MACE calculations at the MACE-MPA-0 level gave the surface energy and mean nearest-neighbour distance of 21 films that contain gold shown in the table.

| crystal | crystal structure | film | surface energy (J/m²) | mean nearest-neighbour distance (Å) |
|---|---|---|---|---|
| V8Au(100) | I4/mmm | 17.7 Å | 2.58 | 2.526 |
| Ni6Cu2AuSn3(10-10) | P-3m1 | 3.6 Å | 1.26 | 2.453 |
| CuAu(100) | Pmmn | 4.2 Å | 1.13 | 2.573 |
| TiAu2(110) | I4/mmm | 12.1 Å | 1.08 | 2.801 |
| YAuSn(10-10) | P6_3mc | 4.1 Å | 1.06 | 2.828 |
| AlAu(001) | Pnma | 12.5 Å | 1.00 | 2.605 |
| Ni2AuSn(001) | Cmcm | 8.6 Å | 1.00 | 2.624 |
| AuW(110) | CsCl type | 4.5 Å | 0.99 | 2.719 |
| AgAu2Pt3(100) | C2 | 4.6 Å | 0.97 | 2.760 |
| In3Ag2Au3Pd4(010) | Imm2 | 12.6 Å | 0.96 | 2.833 |
| Y3Au2(100) | P4/mbm | 8.0 Å | 0.92 | 2.914 |
| YAuPb(110) | half-Heusler | 9.5 Å | 0.85 | 2.911 |
| MgAu(110) | CsCl type | 4.6 Å | 0.72 | 2.847 |
| SrAuSi3(100) | I4mm | 8.8 Å | 0.68 | 2.639 |
| AgAu5(100) | C2/m | 14.3 Å | 0.62 | 2.931 |
| KNa2AuO2(001) | Pnnm | 7.9 Å | 0.55 | 2.196 |
| AlAuSn2(11-20) | P-3m1 | 4.5 Å | 0.50 | 2.718 |
| MgAu2Sn2Pb(11-20) | R3m | 4.6 Å | 0.47 | 2.760 |
| CuAuSn8(100) | C222 | 13.3 Å | 0.42 | 2.755 |
| BaAu2PbO4(010) | C2/m | 9.5 Å | 0.34 | 2.105 |
| NaAuO2(100) | C2/m | 11.9 Å | 0.26 | 2.137 |

No clear relation between the mean nearest-neighbour distance and the surface energy can be seen in this table. With 2.931 Å, AgAu5(100) has the largest mean nearest-neighbour distance in the table, while BaAu2PbO4(010) has the smallest, 2.105 Å.